## Table of Fermi velocity, formation energy and volume per atom for crystals that contain niobium

I ran PBE calculations in VASP 6.6.1 on 7 crystals that contain niobium to get their Fermi velocity, formation energy and volume per atom. The table gives the results. The column with mean atomic mass is taken from the formula, not from any calculation.

| crystal | mean Fermi velocity (×10⁵ m/s) | mean atomic mass (u) | formation energy (eV/atom) | volume per atom (Å³) |
|---|---|---|---|---|
| NbCu (WC type) | 4.8 | 78.23 | 0.242 | 15.67 |
| TaNbC2 (P-4m2) | 6.0 | 74.47 | -0.088 | 14.13 |
| NbW2 (I4/mmm) | 7.9 | 153.53 | -0.068 | 16.70 |
| NbVW2 (P2/m) | 4.8 | 127.88 | -0.043 | 15.91 |
| TaNbB2 (R-3m) | 5.9 | 73.87 | -0.639 | 12.20 |
| TaNbSi2 (Amm2) | 6.8 | 82.51 | -0.318 | 16.08 |
| ZrNbRu2 (P4/mmm) | 3.2 | 96.57 | -0.410 | 16.70 |

- The volume per atom hardly differs between NbVW2 (15.91 Å³) and TaNbSi2 (16.08 Å³), while the mean atomic mass does, 127.88 u against 82.51 u.
- As a rule, a larger volume per atom goes with a higher mean atomic mass in this table.
- TaNbSi2 does not fit this: its volume per atom is larger than that of NbVW2 (16.08 Å³ against 15.91 Å³), yet its mean atomic mass is lower (82.51 u against 127.88 u).
- Averaged over the 3 crystals that contain tantalum, the volume per atom is 14.14 Å³. For the rest it is 16.25 Å³.